# Calculated volume per atom and formation energy of crystals of two elements

The table lists the volume per atom and formation energy of 9 crystals of two elements, calculated with HSE06 in the unnamed code.

| crystal | structure | volume per atom (Å³) | formation energy (eV/atom) |
|---|---|---|---|
| TiIr3 | Cu3Au type | 14.1 | −0.8615 |
| IrRu | C2/m | 13.6 | −0.0220 |
| Ta2Co | I4/mcm | 15.2 | −0.0555 |
| VCu | CsCl type | 12.7 | 0.3524 |
| Cu7Rh | Fm-3m | 12.2 | −0.0086 |
| ZrPt8 | I4/mmm | 15.6 | −0.6102 |
| In3Ir2 | P-3m1 | 19.3 | −0.2449 |
| Pd3C | R-3c | 13.0 | 0.0739 |
| VRe | CsCl type | 13.6 | −0.5431 |

The volume per atom is largest for In3Ir2 (19.3 Å³) and smallest for Cu7Rh (12.2 Å³). There is a tendency for the volume per atom to be smaller in crystals whose formation energy is higher. This does not hold for In3Ir2 and TiIr3: In3Ir2 has the higher formation energy of the two, −0.2449 eV/atom compared with −0.8615 eV/atom, while its volume per atom of 19.3 Å³ is larger than the 14.1 Å³ of TiIr3. Of the crystals in the table, 3 contain iridium. Their mean volume per atom is 15.7 Å³, while that of the others is 13.7 Å³.